Computed mean nearest-neighbour distance and formation energy for crystals of space group P4mm that contain silicon

The following table gives the mean nearest-neighbour distance and formation energy of 11 crystals of space group P4mm that contain silicon, as calculated with SevenNet-l3i5 in SevenNet. Unlike the other columns, the mean atomic mass was derived from the formula of each crystal rather than calculated.

```
crystal      mean atomic mass (u)  mean nearest-neighbour distance (Å)  formation energy (eV/atom)
VWSi3Ge                        65                                2.573                      -0.282
Ni3PtSi2Ge2                    72                                2.374                      -0.335
SrZrCu4Si4                     55                                2.483                      -0.353
Pd6Si5Ge                       71                                2.488                      -0.435
PdRu2Si3                       65                                2.376                      -0.445
Ni2PdSi3                       51                                2.349                      -0.450
Pd3PtSi4                       78                                2.474                      -0.493
PdPt2Si3                       97                                2.477                      -0.549
SrZrPd4Si4                     72                                2.569                      -0.711
Zr2V2SiGe                      64                                2.635                      -0.726
Ti3SiCN3                       28                                1.981                      -1.147
```

For these crystals, the formation energy was not a useful guide to the mean atomic mass, as the two showed no clear relation. The formation energy ranged from -1.147 eV/atom for Ti3SiCN3 to -0.282 eV/atom for VWSi3Ge.